## Crystals of space group P3m1 compared by minimum direct gaps

Listed are 15 crystals of space group P3m1 together with their minimum direct gaps. The values were calculated in GPAW with GLLB-SC. Relaxation of the crystal structures had been carried out beforehand with PBEsol. No calculation enters the mean atomic mass, which is determined by the formula of each crystal. The calculations do not show that every one of these crystals can be produced, and a number of them are purely hypothetical.

| crystal | minimum direct gap (eV) | mean atomic mass (u) |
|---|---|---|
| AlB3N4 | 7.171 | 14 |
| Ca2PCl | 4.048 | 37 |
| ScAlInN3 | 3.957 | 38 |
| Zn2BeS3 | 4.601 | 39 |
| Al4GaInP6 | 2.483 | 40 |
| Zn2Be2SeS3 | 3.873 | 40 |
| Al2InP3 | 3.126 | 44 |
| Ca2AsCl | 3.682 | 48 |
| Al2BAs3 | 0.709 | 48 |
| AlGa5As6 | 1.207 | 69 |
| MgCdTeS | 1.571 | 74 |
| Sr3GeSe | 1.643 | 83 |
| ZnCd3Se4 | 1.542 | 90 |
| Zn2Pb2SeS3 | 2.419 | 90 |
| MgCdHgTe3 | 0.901 | 120 |

The minimum direct gap ranges from 0.709 eV for Al2BAs3 to 7.171 eV for AlB3N4. In general, a higher mean atomic mass goes together with a smaller minimum direct gap in this set, although the relation is not strict.

The tendency does not hold for Zn2Pb2SeS3 and Al2BAs3. With a mean atomic mass of 90 u, Zn2Pb2SeS3 exceeds Al2BAs3 (48 u) in this respect, but its minimum direct gap of 2.419 eV is larger than that of Al2BAs3, which is 0.709 eV. The 3 crystals that contain cadmium have a mean minimum direct gap of 1.338 eV, against 3.243 eV for the remaining entries.